Results for films with (010) faces: ionisation energy and electron affinity

The table lists 10 films with (010) faces with their ionisation energy and electron affinity. We calculated these values with PBE, using GPAW.

| crystal | crystal structure | film | ionisation energy (eV) | electron affinity (eV) |
|---|---|---|---|---|
| Cs3RbK2Au6Se6(010) | – | 11 Å, K at the surface | 4.10 | 2.59 |
| SiGe5(010) | Imm2 | 6.0 Å, H-capped | 4.75 | 3.51 |
| Pb3TeSeS(010) | Imm2 | 9.5 Å | 4.57 | 3.76 |
| Zn6Se5S(010) | Cm | 6.0 Å | 5.80 | 3.77 |
| ZrTiO4(010) | P2_12_12 | 7.7 Å | 6.41 | 3.79 |
| AlGaIn2Sb4(010) | Cm | 4.5 Å | 4.90 | 3.79 |
| AlInO3(010) | Cc | 6.1 Å | 6.40 | 4.37 |
| In3Sb2As(010) | Imm2 | 20.7 Å | 4.57 | 4.51 |
| MgZn3O4(010) | Amm2 | 7.9 Å | 5.87 | 5.80 |
| GeO2(010) | Pbcn | 10.8 Å | 7.72 | 6.44 |

In most cases, the crystals with a larger electron affinity also have a higher ionisation energy. Compare In3Sb2As(010) with Zn6Se5S(010). The electron affinity is larger for In3Sb2As(010) (4.51 eV against 3.77 eV). The ionisation energy is lower for In3Sb2As(010) (4.57 eV against 5.80 eV). For the 4 crystals that contain oxygen, the electron affinity averages 5.10 eV. For the others, it averages 3.65 eV. At 6.44 eV, GeO2(010) shows the largest electron affinity of the set. Cs3RbK2Au6Se6(010) shows the smallest, with 2.59 eV. Pb3TeSeS(010) and ZrTiO4(010) nearly match in electron affinity (3.76 eV against 3.79 eV). In ionisation energy they differ clearly (4.57 eV against 6.41 eV).